The following table collects density and mean nearest-neighbour distance for 13 crystals that contain oxygen. These are calculated values, obtained with PET-OMat-S using UPET. The column with the mean atomic mass is not calculated. Its values follow from the formula of each crystal.

\begin{tabular}{lrrrr}
\hline
crystal & structure & density (g/cm³) & mean nearest-neighbour distance (Å) & mean atomic mass (u) \\
\hline
Hf3GeO8 & P-4m2 & 9.15 & 2.0056 & 61 \\
Sr2MgWO6 & Fm-3m & 6.16 & 2.1361 & 48 \\
SrYCoO4 & Cmmm & 5.80 & 2.0440 & 43 \\
KInO2 & R-3m & 5.11 & 2.3772 & 46 \\
MgZn2CdO4 & Amm2 & 4.90 & 2.0159 & 41 \\
Mg3Zn2O5 & I4/mmm & 4.77 & 2.1277 & 28 \\
VCrO4 & P-42\_1m & 4.49 & 1.8891 & 28 \\
Ti2AlO4 & spinel & 4.24 & 1.8705 & 27 \\
Li7Mn4CoO12 & C2 & 4.06 & 1.9753 & 22 \\
MgV2O6 & C2/m & 2.95 & 1.7660 & 25 \\
KCrAs2O7 & C2 & 2.87 & 1.8332 & 32 \\
GeO2 & P6\_3/mmc & 2.73 & 1.7293 & 35 \\
TiGeO4 & P6\_3 & 2.31 & 1.7627 & 31 \\
\hline
\end{tabular}

If we compare the density with the mean nearest-neighbour distance, we see a general tendency for a higher density to come with a larger mean nearest-neighbour distance. We should not read too much into this tendency. For Hf3GeO8 the density is 9.15 g/cm³ and for KInO2 it is 5.11 g/cm³, so Hf3GeO8 has the higher density. Its mean nearest-neighbour distance, however, is smaller, at 2.0056 Å against 2.3772 Å. Among the crystals in the table, KInO2 has the largest mean nearest-neighbour distance (2.3772 Å), and GeO2 has the smallest mean nearest-neighbour distance (1.7293 Å).

It should be kept in mind that these calculations say nothing about whether every crystal here can be made. Some are known only as calculated structures.